Here are 8 oxygen vacancies, with their defect formation energy and density of states near the Fermi level as calculated with r2SCAN using VASP.

| crystal | crystal structure | defect | defect formation energy (eV) | DOS within 0.4 eV of the Fermi level (states/eV per atom) |
|---|---|---|---|---|
| Cu6SnO8 | Fm-3m | O vacancy, cell of 29 atoms | 2.23 | 0.43 |
| IrWO6 | P4/mmm | O vacancy (next to 2 Ir), cell of 31 atoms | 2.57 | 0.42 |
| ZrHfTa2O8 | Pm | O vacancy (next to 1 Hf, 1 Ta and 2 Zr), cell of 23 atoms | 5.80 | 0.32 |
| Sc2CO | R-3m | O vacancy, cell of 27 atoms | 6.92 | 0.14 |
| BaSrTa2O6 | P4/mmm | O vacancy (site 3 of 3), cell of 29 atoms | 6.77 | 0.24 |
| Mg3CuO4 | Pm-3m | O vacancy (next to 6 Mg), cell of 31 atoms | 7.27 | 0.26 |
| Ba2YCu3O8 | P4/mmm | O vacancy (site 3 of 3), cell of 27 atoms | -0.04 | 0.32 |
| Ti6NO2 | P-31m | O vacancy, cell of 26 atoms | 5.75 | 0.62 |

Where the density of states near the Fermi level is higher, the defect formation energy is mostly lower. Not every pair fits. With a density of states near the Fermi level of 0.62 states/eV per atom, the O vacancy in Ti6NO2 is ahead of the O vacancy in Ba2YCu3O8 at 0.32 states/eV per atom, but its defect formation energy of 5.75 eV is higher than the -0.04 eV of the O vacancy in Ba2YCu3O8. Looking at density of states near the Fermi level alone, the O vacancy in Ti6NO2 leads with 0.62 states/eV per atom, and the O vacancy in Sc2CO trails with 0.14 states/eV per atom. The defects are taken as neutral, with energies for atoms exchanged with the pure elements.